## Ionisation energy and minimum direct gap of films with (110) faces

For 7 films with (110) faces, the ionisation energy and minimum direct gap were computed at the PBEsol level with Quantum ESPRESSO 7.5. The table gives the results. The crystal structures had been relaxed with r2SCAN before these calculations.

```
crystal     crystal structure    film  ionisation energy (eV)  minimum direct gap (eV)
SiO2(110)              C222_1   8.8 Å                    7.04                    2.791
BeS(110)          zinc blende  20.7 Å                    6.42                    3.116
NaNO2(110)               Imm2  15.2 Å                    5.67                    2.393
AlAs(110)         zinc blende   6.0 Å                    5.39                    0.563
AlSb(110)         zinc blende   8.8 Å                    4.91                    1.250
SrC2(110)              I4/mmm   8.7 Å                    4.60                    2.132
NaH(110)            rock salt   6.8 Å                    4.19                    3.577
```

The ionisation energy is highest for SiO2(110) at 7.04 eV and lowest for NaH(110) at 4.19 eV. The minimum direct gap and the ionisation energy show no clear relation in this table.